### The elastic constant C44, band gap and Debye temperature of crystals that contain silicon

For 9 crystals that contain silicon, we collect here the elastic constant C44, band gap and Debye temperature as calculated with PW91 using VASP 6.6.1.

| crystal | C44 (GPa) | band gap (eV) | elastic Debye temperature (K) |
|---|---|---|---|
| SiC (zinc blende) | 241.2 | 1.407 | 1150.36 |
| SiGe (zinc blende) | 66.4 | 0.622 | 445.91 |
| CrSi2 (P6_222) | 150.8 | 0.352 | 793.05 |
| Si7Ge8Sn (P-4m2) | 60.6 | 0.340 | 410.37 |
| Si6GeSn (R3m) | 47.3 | 0.247 | 460.47 |
| Ni3Si (Cu3Au type) | 124.5 | 0.000 | 539.29 |
| SiGe5 (P-3m1) | 41.4 | 0.000 | 360.32 |
| HfSiC2 (P-4m2) | 27.2 | 0.000 | 352.25 |
| SiSn2Pb (P-4m2) | 24.6 | 0.000 | 186.24 |

The elastic constant C44 spans from 24.6 GPa for SiSn2Pb up to 241.2 GPa for SiC. Looking down the table, the crystals with a higher elastic constant C44 mostly show a higher Debye temperature as well. Not every crystal follows this pattern. Compare SiGe and Si6GeSn, whose elastic constant C44 values are 66.4 GPa and 47.3 GPa, respectively. Although the elastic constant C44 of SiGe is higher, its Debye temperature (445.91 K) is lower than that of Si6GeSn (460.47 K).